The values in the table were not taken from experiment but calculated with PBE in VASP: they gave the net spin moment per atom and formation energy of 15 crystals that contain titanium. The mean atomic mass in the table was not a result of the calculations but followed directly from the formula.

```
crystal      structure  net moment per atom (μB)  formation energy (eV/atom)  mean atomic mass (u)
TiFe2Co           Amm2                      1.18                       -0.14                  54.6
Ti6Fe16Sn7       Fm-3m                      0.87                        0.06                  69.4
TiMnZnO4          Imma                      0.70                       -2.10                  33.2
Li3Ti3Co6Pd   P6_3/mmc                      0.41                       -0.08                  48.0
TiV2WO8           C2/m                      0.31                       -2.43                  38.5
TiCo3O6             R3                      0.30                       -1.56                  32.1
Ti4Cr2AlSn4       Immm                      0.24                       -0.09                  72.5
Sr2TiRuO6         I4/m                      0.20                       -2.50                  42.0
YTiO3              R3c                      0.20                       -3.20                  37.0
Y2TiCoO6        P4/mmm                      0.06                       -2.62                  38.1
Ti8Al15Fe7        Imm2                      0.03                       -0.44                  39.3
TiV2Au5           Ibam                      0.00                       -0.12                 141.8
ZrTi2Co3P3        Ima2                      0.00                       -1.07                  50.7
TiMnB3C           Pbam                      0.00                       -0.41                  24.5
TiVP              Pnma                      0.00                       -1.09                  43.3
```

We found no clear connection between formation energy and net spin moment per atom among these crystals.